Films that contain nickel: mean nearest-neighbour distance and surface energy

Below are the mean nearest-neighbour distance and surface energy of 9 films that contain nickel, all computed with MEAM using LAMMPS 22 Jul 2025.

\begin{tabular}{lrrrr}
\hline
crystal & crystal structure & film & mean nearest-neighbour distance (Å) & surface energy (J/m²) \\
\hline
Fe3Ni(110) & Fm-3m & 6.0 Å & 2.44 & 2.2 \\
FeNi(010) & P4/mmm & 5.4 Å & 2.48 & 2.1 \\
Fe2CoNi(110) & P4/mmm & 8.1 Å & 2.44 & 2.0 \\
MnFeNi2(110) & P4mm & 3.5 Å & 2.42 & 1.9 \\
Ni2Pt(010) & P2\_1/m & 6.7 Å & 2.46 & 1.9 \\
Ni3Pd2(001) & Immm & 13.5 Å & 2.53 & 1.8 \\
NiPt3(001) & C2/c & 8.9 Å & 2.65 & 1.7 \\
Al3CoNi2(10-10) & P-3m1 & 14.0 Å & 2.41 & 1.6 \\
NiCu5(100) & C2/m & 7.5 Å & 2.47 & 1.4 \\
\hline
\end{tabular}

At 2.2 J/m², the surface energy of Fe3Ni(110) is the highest in the table. At 1.4 J/m², that of NiCu5(100) is the lowest. In this table, surface energy and mean nearest-neighbour distance show no clear relation. The 4 crystals that contain iron have a mean surface energy of 2.0 J/m², the others one of 1.7 J/m².